Calculated density of states near the Fermi level, work function, maximum atomic spin moment and surface energy for 6 films with (110) faces (PBEsol, GPAW 26.7.0 with local orbitals).

```
crystal       crystal structure    film  DOS within 0.2 eV of the Fermi level (states/eV per atom)  work function (eV)  max. spin moment of an atom (μB)  surface energy (J/m²)
MnCo2Si(110)            Heusler   7.9 Å                                                      0.691               4.874                             3.285                  2.661
MnZn(110)             CsCl type   6.2 Å                                                      0.871               4.785                             3.301                  1.940
Al2CoCu(110)             P4/mmm  10.1 Å                                                      0.490               4.755                             0.440                  1.837
CoSi2(110)               P4/mmm   7.6 Å                                                      0.413               4.697                             0.001                  1.472
Fe3Sn(110)                Fm-3m   6.3 Å                                                      0.995               4.465                             2.469                  2.182
FeCo(110)             CsCl type   4.0 Å                                                      0.633               3.718                             2.760                  3.273
```

Of all entries, Fe3Sn(110) shows the highest density of states near the Fermi level (0.995 states/eV per atom) and CoSi2(110) the lowest (0.413 states/eV per atom). On the whole, crystals with a higher density of states near the Fermi level also have a larger maximum atomic spin moment, though not without exception. Fe3Sn(110) goes against this: its density of states near the Fermi level is higher than that of MnCo2Si(110) (0.995 states/eV per atom against 0.691 states/eV per atom), yet its maximum atomic spin moment of 2.469 μB is smaller than the 3.285 μB of MnCo2Si(110).